Computed values of band gap and volume per atom for crystals that contain strontium

My calculations with r2SCAN+SOC in the unnamed plane-wave code gave the band gap and volume per atom of the 18 crystals that contain strontium shown in the table. I added the mean atomic mass for comparison. It is taken from the formula and is not an output of the calculations.

| crystal | band gap (eV) | volume per atom (Å³) | mean atomic mass (u) |
|---|---|---|---|
| SrNi2Ge2 (I4/mmm) | 0.0 | 17.833 | 70 |
| SrCuTeF (P4/nmm) | 1.7 | 20.685 | 74 |
| BaSrHfSnO6 (Pmmm) | 4.3 | 13.986 | 62 |
| SrPd2Ge2 (I4/mmm) | 0.0 | 19.892 | 89 |
| SrHfO3 (cubic perovskite) | 4.3 | 13.953 | 63 |
| SrTaO3 (cubic perovskite) | 0.0 | 13.106 | 63 |
| SrCu2Ge2 (I4/mmm) | 0.0 | 18.420 | 72 |
| Sr3BiN (Pm-3m) | 0.4 | 28.484 | 97 |
| Sr2SnBiP2 (P4mm) | 0.0 | 29.748 | 94 |
| SrGeF6 (Fm-3m) | 7.3 | 18.595 | 34 |
| BaSrO2 (P-3m1) | 3.1 | 18.696 | 64 |
| SrTaNO2 (C2/m) | 1.4 | 13.178 | 63 |
| SrIr2 (cubic Laves) | 0.0 | 19.051 | 157 |
| Sr4Sn2BiSbP4 (I4mm) | 0.0 | 29.250 | 87 |
| SrMoO4 (I4_1/a) | 4.2 | 14.621 | 41 |
| SrGa3Pt (I4mm) | 0.0 | 20.416 | 98 |
| Sr2TiO4 (I4/mmm) | 2.4 | 13.593 | 41 |
| SrSc2NbO6 (R32) | 0.0 | 12.745 | 37 |

There is a rough trend in the table. The crystals with a larger volume per atom usually also have a higher mean atomic mass. I noticed at least one case that does not fit. With 18.595 Å³, the volume per atom of SrGeF6 is larger than the 13.106 Å³ of SrTaO3, but the mean atomic mass of SrGeF6 is lower, at 34 u against 63 u. For the 3 crystals that contain bismuth, I got a mean volume per atom of 29.161 Å³, compared with 16.585 Å³ for all other crystals in the table.